## Band gap and bulk modulus of crystals that contain gallium

Below are calculated values of the band gap and bulk modulus for 9 crystals that contain gallium, obtained with PBE+D3 in CP2K 2026.2.

| crystal | band gap (eV) | bulk modulus (GPa) |
|---|---|---|
| Ga4SbP3 (P-43m) | 0.253 | 68.52 |
| GaInAs2 (P-4m2) | 0.000 | 57.32 |
| GaAlP2 (P4/mmm) | 0.000 | 97.62 |
| Ga4Sb3P (P-43m) | 0.000 | 52.65 |
| AlGa2BiAs2 (I-4m2) | 0.000 | 55.32 |
| GaAgSe2 (I-42d) | 0.280 | 57.10 |
| Ga4SbAs3 (P-43m) | 0.000 | 56.63 |
| Ga2SeS (P-6m2) | 0.904 | 36.32 |
| Al5GaAsPN4 (P3) | 0.588 | 127.93 |

We see no clear connection between the bulk modulus and the band gap among these crystals. Across the table, the bulk modulus ranges from 36.32 GPa for Ga2SeS to 127.93 GPa for Al5GaAsPN4.